### Mean nearest-neighbour distance and density across crystals that contain magnesium

For 15 crystals that contain magnesium, the mean nearest-neighbour distance and density given below were calculated at the SevenNet-l3i5 level using SevenNet. The mean atomic mass is not a calculated result but follows directly from the chemical formula.

```
crystal	mean nearest-neighbour distance (Å)	density (g/cm³)	mean atomic mass (u)
MgCO3 (Pnma)	1.46	2.81	16.9
Mg4N (Pm-3m)	2.36	2.23	22.2
Mg2ScPO2 (I4/mmm)	2.17	3.16	26.1
Mg6ZnCdO8 (P4/mmm)	2.13	4.51	28.2
MgMn2O4 (Cmcm)	1.98	4.65	28.3
Mg2Zn2SiGeO8 (Imm2)	1.84	4.72	29.1
Mg2GeSnO6 (C2/m)	2.00	5.35	33.6
MgZn3O4 (P-43m)	1.99	4.78	35.6
MgZn2Si2GeP6 (Cm)	2.29	3.12	39.1
Sr2MgWO6 (Fm-3m)	2.14	6.16	47.9
MgCu2 (P6/mmm)	2.56	5.82	50.5
MgCdSeS (P3m1)	2.56	3.88	61.9
Mg2TeSe (P4/nmm)	2.72	4.45	63.8
MgScAg2 (Heusler)	2.94	6.08	71.3
Mg4CdTe5 (R3m)	2.82	4.02	84.8
```

The mean nearest-neighbour distance ranges from 1.46 Å for MgCO3 to 2.94 Å for MgScAg2. Crystals with a higher mean atomic mass tend to have a larger mean nearest-neighbour distance as well. The tendency does not hold for MgZn3O4 and Mg4N. Although MgZn3O4 has a higher mean atomic mass (35.6 u, against 22.2 u for Mg4N), its mean nearest-neighbour distance of 1.99 Å is smaller than the 2.36 Å of Mg4N.